Computed density, volume per atom and band gap of crystals that contain oxygen

Computed values of the density, volume per atom and band gap are given for 11 crystals that contain oxygen. We used SCAN within VASP 6.6.1. The mean atomic mass follows from the composition. It is not an output of the calculations.

\begin{tabular}{lrrrrr}
\hline
crystal & structure & density (g/cm³) & volume per atom (Å³) & mean atomic mass (u) & band gap (eV) \\
\hline
ScAl3O6 & Cm & 3.836 & 9.6 & 22.2 & 4.89 \\
SnSiO4 & F-43m & 2.634 & 22.1 & 35.1 & 3.71 \\
K3NaTe2O6 & P-3 & 3.760 & 18.1 & 41.0 & 3.85 \\
SnO2 & P4\_2/nmc & 7.420 & 11.2 & 50.2 & 1.60 \\
SbO2 & fluorite & 7.137 & 11.9 & 51.3 & 0.00 \\
CaHfO3 & P4mm & 6.543 & 13.5 & 53.3 & 4.34 \\
GePbO4 & Cmmm & 8.196 & 11.6 & 57.3 & 0.00 \\
SrNb2PbO6 & P4/mmm & 7.105 & 13.5 & 57.7 & 0.00 \\
KLaTa2O6 & Fm-3m & 8.168 & 12.9 & 63.6 & 0.00 \\
Pb2SO5 & C2/m & 7.153 & 15.3 & 65.8 & 3.40 \\
SrPb3O4 & Pm-3m & 9.168 & 17.5 & 96.7 & 0.00 \\
\hline
\end{tabular}

A similar density does not imply a similar band gap here. SbO2 and Pb2SO5 have densities of 7.137 g/cm³ and 7.153 g/cm³ but band gaps of 0.00 eV and 3.40 eV. Crystals with a higher density tend to have a smaller band gap. The trend is not strict. SnO2 and SrNb2PbO6 run against this trend. SnO2 has the higher density (7.420 g/cm³ against 7.105 g/cm³). Yet its band gap is larger (1.60 eV against 0.00 eV). ScAl3O6 and SnSiO4 form one more exception. The higher density belongs to ScAl3O6 (3.836 g/cm³, compared with 2.634 g/cm³ for SnSiO4). The band gap of ScAl3O6, at 4.89 eV, is larger than the 3.71 eV found for SnSiO4.